## Calculated Fermi velocity and net spin moment per atom of crystals of space group R-3m

We calculated the Fermi velocity and net spin moment per atom of 12 crystals of space group R-3m with PBE, using FLEUR MaX-R8.1, and collected the results in the table below. The crystal structures were relaxed beforehand with PBEsol.

| crystal | mean Fermi velocity (×10⁵ m/s) | net moment per atom (μB) |
|---|---|---|
| CoPt | 4.1 | 1.05 |
| Gd2SeS | 3.0 | 0.00 |
| FeNi | 3.5 | 1.55 |
| DyScTe2 | 0.6 | 1.08 |
| FeW3 | 4.6 | 0.55 |
| NiAg | 3.2 | 0.12 |
| FePt | 4.5 | 1.57 |
| LiErSe2 | 0.3 | 0.74 |
| MnNi2Pt | 2.5 | 1.06 |
| Fe2CoNi | 2.4 | 1.72 |
| Mn2TeS | 2.3 | 0.00 |
| CoCu2Ag | 4.3 | 0.40 |

There is no obvious link between the net spin moment per atom and the Fermi velocity here.